### Worked example on crystals of space group Cm: mean nearest-neighbour distance and formation energy

For this exercise, the mean nearest-neighbour distance and formation energy of 9 crystals of space group Cm were calculated with PET-OMat-S, using UPET 0.3.1, and collected in the table below. The column for mean atomic mass did not come from the calculations. It was worked out from the formula.

| crystal | mean nearest-neighbour distance (Å) | mean atomic mass (u) | formation energy (eV/atom) |
|---|---|---|---|
| ScAl2N3 | 1.928 | 23.49 | −1.49 |
| Si7C | 2.141 | 26.08 | 0.14 |
| Al3InB2P6 | 2.171 | 33.60 | −0.29 |
| Zn5SeS4 | 2.369 | 53.41 | −0.79 |
| TaNb3C2N2 | 2.112 | 63.96 | −0.71 |
| Ti2TaCo3 | 2.479 | 75.58 | −0.17 |
| ZnBe2CdTe2Se2 | 2.402 | 76.12 | −0.52 |
| ZrCu | 2.664 | 77.39 | −0.14 |
| Sc2Ge2Te3Se2 | 2.743 | 86.21 | −0.78 |

In this set, the mean nearest-neighbour distance ranged from 1.928 Å for ScAl2N3 to 2.743 Å for Sc2Ge2Te3Se2. When the crystals were compared by mean atomic mass and by mean nearest-neighbour distance, a higher mean atomic mass was mostly matched by a larger mean nearest-neighbour distance. One exception was TaNb3C2N2. Its mean atomic mass of 63.96 u was higher than the 33.60 u of Al3InB2P6, but its mean nearest-neighbour distance of 2.112 Å was smaller than the 2.171 Å of Al3InB2P6.